Logged here are 8 crystals of space group P4mm with their minimum direct gap, density and lattice parameter a, computed at the rev-vdW-DF2 level using Quantum ESPRESSO 7.5.

| crystal | minimum direct gap (eV) | density (g/cm³) | a (Å) |
|---|---|---|---|
| SnPbSe2 | 0.53 | 7.2 | 5.23 |
| PbSnS2 | 0.71 | 6.3 | 5.00 |
| MgSnS2 | 1.18 | 3.5 | 4.91 |
| GeSnS2 | 0.54 | 4.6 | 4.74 |
| SnPbO3 | 1.93 | 8.9 | 4.10 |
| LiBiO2 | 1.77 | 7.3 | 3.95 |
| MgSn5O6 | 1.55 | 5.5 | 3.87 |
| LiPO2 | 1.58 | 2.6 | 3.39 |

On the whole, crystals with a larger minimum direct gap have a smaller lattice parameter a. The tendency is not without exceptions. It does not hold for SnPbO3 against MgSn5O6: minimum direct gap 1.93 eV against 1.55 eV, but lattice parameter a 4.10 Å against 3.87 Å, so the lattice parameter a of SnPbO3 is larger. Averaged over the 4 crystals that contain oxygen, the minimum direct gap is 1.71 eV. For the remainder the average is 0.74 eV.